### Lattice parameter a and minimum optical phonon frequency, calculated for crystals of space group I-4m2

Below are 6 crystals of space group I-4m2 with their lattice parameter a and minimum optical phonon frequency. All values were calculated with PBE+D3(BJ) using SIESTA.

| crystal | a (Å) | min. optical phonon at Γ (cm⁻¹) |
|---|---|---|
| Al3As2N | 3.7522 | 77.3 |
| Ga3As2N | 3.7912 | 62.2 |
| AlIn2P3 | 4.0742 | 61.2 |
| Ga2InAs3 | 4.1331 | 52.8 |
| AlIn2Sb3 | 4.5442 | 37.3 |
| In3As2N | 4.1080 | 36.1 |

Values of lattice parameter a range from 3.7522 Å for Al3As2N to 4.5442 Å for AlIn2Sb3. Where the minimum optical phonon frequency is higher, the lattice parameter a is mostly smaller. Compare Ga2InAs3 with In3As2N: the minimum optical phonon frequency is 52.8 cm⁻¹ against 36.1 cm⁻¹, so higher for Ga2InAs3, while the lattice parameter a of Ga2InAs3 is larger, 4.1331 Å against 4.1080 Å. Of the entries, 3 contain nitrogen. Their mean lattice parameter a is 3.8838 Å, compared with 4.2505 Å for the others.